# Data set: maximum gap near the Fermi level and maximum atomic spin moment of point defects in crystals that contain fluorine

This data set lists the maximum gap near the Fermi level and maximum atomic spin moment of 6 point defects in crystals that contain fluorine, all calculated with PW91 in SIESTA. Structural relaxation was done in a separate, earlier step with PBEsol, and the values here were computed on the resulting structures.

```
crystal  crystal structure                                                              defect  max. gap near the Fermi level (eV)  max. spin moment of an atom (μB)
SrCaF4              P4/mmm                                        Ca vacancy, cell of 47 atoms                               7.209                               0.1
CaF2                  Pnma                           F vacancy (3-fold site), cell of 23 atoms                               5.497                               0.2
Cs2PtF6              Fm-3m                                         F vacancy, cell of 35 atoms                               1.112                               0.6
LiF               wurtzite                                           S-doped, cell of 36 atoms                               4.766                               0.8
KSrCO3F              P-6m2                                           N-doped, cell of 42 atoms                               2.993                               0.8
VF2               P4_2/mnm  H-doped, +0.5% biaxial strain in the (001) plane, cell of 24 atoms                               0.655                               2.7
```

Of all entries, the Ca vacancy in SrCaF4 has the largest maximum gap near the Fermi level, at 7.209 eV, while H-doped VF2 has the smallest maximum gap near the Fermi level, at 0.655 eV. As a rule, though not without exceptions, the crystals whose maximum gap near the Fermi level is larger are those whose maximum atomic spin moment is smaller. An example that runs the other way is S-doped LiF, whose maximum gap near the Fermi level of 4.766 eV is larger than the 1.112 eV of the F vacancy in Cs2PtF6, while its maximum atomic spin moment, 0.8 μB, is larger than the 0.6 μB found for the F vacancy in Cs2PtF6.